Calculated densities of states near the Fermi level of crystals of space group Immm

This table holds calculated densities of states near the Fermi level for 9 crystals of space group Immm. I ran the calculations in SIESTA 5.4.2 at the PBEsol level. Before the calculations, the crystal structures had been relaxed with PBE. The mean atomic mass is listed for reference and follows from the formula alone.

| crystal | DOS within 0.2 eV of the Fermi level (states/eV per atom) | mean atomic mass (u) |
|---|---|---|
| Mg2CuO3 | 0.55 | 27 |
| ZrTi2N3 | 0.41 | 38 |
| ZnCu2O3 | 0.60 | 40 |
| TiNbSi2 | 0.48 | 49 |
| Nb2MoN3 | 0.57 | 54 |
| ZnSn2O3 | 0.13 | 58 |
| Hf2TiN3 | 0.38 | 74 |
| Ni3Pd2 | 1.69 | 78 |
| NbPt2 | 0.58 | 161 |

In these data the density of states near the Fermi level shows no clear dependence on the mean atomic mass. In this table the highest density of states near the Fermi level belongs to Ni3Pd2, with 1.69 states/eV per atom, and the lowest density of states near the Fermi level to ZnSn2O3, with 0.13 states/eV per atom.